What follows are calculated effective electron mass, density, effective hole mass and band gap for 14 crystals that contain selenium. I did the calculations in VASP 6.6.1 at the r2SCAN level.

| crystal | structure | electron mass (mₑ) | density (g/cm³) | hole mass (mₑ) | band gap (eV) |
|---|---|---|---|---|---|
| Cd4Te3Se | Pmm2 | 0.09 | 5.6 | 0.219 | 0.975 |
| Ag2HgSiTe3Se | Cm | 0.11 | 6.3 | 0.184 | 0.448 |
| Zn5TeSe4 | I-4m2 | 0.12 | 5.4 | 0.296 | 1.577 |
| Mg2ZnCd3Te2Se4 | Cm | 0.14 | 4.9 | 0.367 | 1.317 |
| ZnCd4SeS4 | Cm | 0.14 | 4.8 | 0.383 | 1.418 |
| MgZn2Se3 | Imm2 | 0.16 | 4.5 | 0.367 | 2.299 |
| Ca3GeSe4 | Pmmm | 0.17 | 4.1 | 0.454 | 1.563 |
| Hg2PbTe2Se | Cm | 0.18 | 7.7 | 0.535 | 0.700 |
| Mg3CdSe4 | Cm | 0.19 | 3.9 | 0.743 | 2.554 |
| Ge4PbTe2Se3 | R3m | 0.23 | 6.2 | 0.280 | 0.605 |
| Sr2SeS | P4/mmm | 0.40 | 4.1 | 0.502 | 2.758 |
| Na2SeO4 | Cmcm | 0.56 | 3.3 | 3.221 | 4.223 |
| NaLiNb2Se6 | Amm2 | 0.73 | 3.3 | 0.813 | 0.958 |
| ScAgSe2 | P2_12_12_1 | 1.47 | 5.8 | 0.608 | 1.077 |

As far as I can see, density tends to drop as band gap rises in this set. An exception I noticed is Zn5TeSe4: its band gap of 1.577 eV is above the 0.958 eV of NaLiNb2Se6, but its density, 5.4 g/cm³, is higher than the 3.3 g/cm³ I get for NaLiNb2Se6.